## Crystals of two elements: elastic constant C12 and elastic constant C13

For 11 crystals of two elements we calculated elastic constant C12 and elastic constant C13 with r2SCAN, using the unnamed plane-wave code, and collected the results in the table.

| crystal | structure | C12 (GPa) | C13 (GPa) |
|---|---|---|---|
| SiGe | R-3m | 43.8 | 34.0 |
| CdO | P4_2/mnm | 82.5 | 102.5 |
| ThAg2 | P6/mmm | 74.9 | 59.7 |
| SiGe7 | P3m1 | 40.2 | 24.8 |
| Si3C | P-4m2 | 74.8 | 82.4 |
| PtPb | NiAs type | 92.4 | 75.0 |
| NbPb2 | P6_222 | 52.6 | 58.5 |
| TaN | WC type | 213.1 | 150.8 |
| WO3 | P4/nmm | 196.6 | 88.4 |
| ScTe | NiAs type | 35.2 | 60.1 |
| Ca2Sb | I4/mmm | 16.6 | 18.9 |

There is a tendency for the elastic constant C12 to be higher in crystals whose elastic constant C13 is higher. Compare ScTe with SiGe. With 60.1 GPa, ScTe has a higher elastic constant C13 than SiGe (34.0 GPa), and still its elastic constant C12 of 35.2 GPa is lower than that of SiGe, which is 43.8 GPa. Of all entries, TaN has the highest elastic constant C12 (213.1 GPa) and Ca2Sb the lowest elastic constant C12 (16.6 GPa).